Calculated shear modulus, elastic constant C11 and maximum zone-centre phonon frequency without LO shift of crystals that contain sulfur

VASP calculations with PBEsol gave the shear modulus, elastic constant C11 and maximum zone-centre phonon frequency without LO shift of the 11 crystals that contain sulfur in the table.

```json
[
  {"crystal": "CuS2", "structure": "Pa-3", "shear modulus (GPa)": 40.59, "C11 (GPa)": 138.60, "max. phonon at Γ, no LO shift (cm⁻¹)": 507},
  {"crystal": "BaCa2S3", "structure": "P-3m1", "shear modulus (GPa)": 33.96, "C11 (GPa)": 94.32, "max. phonon at Γ, no LO shift (cm⁻¹)": 298},
  {"crystal": "SnPb2Se2S", "structure": "I4mm", "shear modulus (GPa)": 29.99, "C11 (GPa)": 94.60, "max. phonon at Γ, no LO shift (cm⁻¹)": 156},
  {"crystal": "TaAu3S4", "structure": "P-43m", "shear modulus (GPa)": 20.88, "C11 (GPa)": 85.95, "max. phonon at Γ, no LO shift (cm⁻¹)": 379},
  {"crystal": "Li2CuPS4", "structure": "I-4", "shear modulus (GPa)": 19.16, "C11 (GPa)": 68.94, "max. phonon at Γ, no LO shift (cm⁻¹)": 505},
  {"crystal": "Be2Cd3TeS4", "structure": "I-4m2", "shear modulus (GPa)": 18.46, "C11 (GPa)": 105.59, "max. phonon at Γ, no LO shift (cm⁻¹)": 523},
  {"crystal": "Mg2Cd2HgS5", "structure": "R3m", "shear modulus (GPa)": 17.17, "C11 (GPa)": 89.05, "max. phonon at Γ, no LO shift (cm⁻¹)": 367},
  {"crystal": "Cd3TeSeS", "structure": "P3m1", "shear modulus (GPa)": 14.64, "C11 (GPa)": 73.26, "max. phonon at Γ, no LO shift (cm⁻¹)": 264},
  {"crystal": "TlCdSbS", "structure": "R3m", "shear modulus (GPa)": 14.50, "C11 (GPa)": 68.05, "max. phonon at Γ, no LO shift (cm⁻¹)": 229},
  {"crystal": "Hg2TeS", "structure": "R3m", "shear modulus (GPa)": 13.24, "C11 (GPa)": 69.67, "max. phonon at Γ, no LO shift (cm⁻¹)": 239},
  {"crystal": "ZnSO4", "structure": "F-43m", "shear modulus (GPa)": 8.98, "C11 (GPa)": 83.25, "max. phonon at Γ, no LO shift (cm⁻¹)": 1134}
]
```

Crystals with a higher shear modulus tend to have a higher elastic constant C11. An exception: Li2CuPS4 has a higher shear modulus than ZnSO4 (19.16 GPa against 8.98 GPa), yet its elastic constant C11 is lower (68.94 GPa against 83.25 GPa).

Such calculations cannot tell whether all of these crystals can be prepared. Some of them are known only on paper.